Below are density of states near the Fermi level and defect formation energy of 21 point defects in crystals that contain tantalum, all computed with PBE+D3(BJ) in VASP.

| crystal | crystal structure | defect | DOS within 0.4 eV of the Fermi level (states/eV per atom) | defect formation energy (eV) |
|---|---|---|---|---|
| TaMo3S8 | P-6m2 | Mo vacancy (site 1 of 2), cell of 35 atoms | 0.398 | 6.9 |
| TaMoTeS3 | P3m1 | Ta vacancy, cell of 23 atoms | 0.388 | 5.7 |
| TaWS4 | P-3m1 | Ta vacancy, cell of 47 atoms | 0.298 | 5.6 |
| TaWSe3S | P3m1 | S-on-W antisite, cell of 24 atoms | 0.551 | 5.2 |
| TaMo3Se8 | P-6m2 | Se-on-Mo antisite (site 2 of 2), cell of 36 atoms | 0.309 | 4.6 |
| TaWMo2Se8 | Pmm2 | Mo vacancy (site 1 of 2), cell of 23 atoms | 0.307 | 4.0 |
| TaMoSe4 | P-6m2 | Ta vacancy, cell of 23 atoms | 0.300 | 4.0 |
| Hf3TaTeSe7 | P3m1 | Se vacancy (site 1 of 7), cell of 35 atoms | 0.408 | 3.7 |
| TaW2MoS8 | P-6m2 | S vacancy (site 3 of 4), cell of 35 atoms | 0.188 | 3.6 |
| TaPt3Se7S | P3m1 | Pt vacancy (site 3 of 3), cell of 35 atoms | 0.473 | 3.0 |
| Ta3NbSeS7 | P3m1 | S vacancy (site 6 of 7), cell of 35 atoms | 0.589 | 3.0 |
| TaNbW2S8 | Imm2 | S vacancy (site 2 of 4), cell of 23 atoms | 0.251 | 2.9 |
| TaNbS4 | P6_3/mmc | S vacancy (next to 3 Nb), cell of 35 atoms | 0.547 | 2.4 |
| TaNbTe4 | P-6m2 | Ta vacancy, cell of 23 atoms | 0.615 | 2.1 |
| TaSnSe4 | P-3m1 | Sn-on-Se antisite (next to 3 Ta), cell of 24 atoms | 0.422 | 2.0 |
| TaWSe2S2 | P-6m2 | W-on-Ta antisite, cell of 24 atoms | 0.305 | 0.6 |
| TaSn3Se8 | P2/m | Sn interstitial, cell of 25 atoms | 0.310 | 0.4 |
| TaMoSe2S2 | P3m1 | S-on-Se antisite (next to 3 Ta), cell of 24 atoms | 0.352 | -0.6 |
| TaMoSe3S | P3m1 | H interstitial, cell of 25 atoms | 0.265 | -0.8 |
| TaNbPdS6 | Cm | Nb interstitial, cell of 28 atoms | 0.311 | -0.9 |
| TaSnS4 | P2/m | Ta-on-Sn antisite, cell of 24 atoms | 0.305 | -1.6 |

Of all entries, the Ta vacancy in TaNbTe4 has the highest density of states near the Fermi level (0.615 states/eV per atom) and the S vacancy in TaW2MoS8 the lowest (0.188 states/eV per atom). Defect formation energy and density of states near the Fermi level are not clearly related in these data. Averaged over the 5 crystals that contain niobium, the density of states near the Fermi level is 0.463 states/eV per atom. Over the remaining crystals it is 0.349 states/eV per atom.

Each defect is neutral, and its energy refers to exchange of atoms with the pure elements.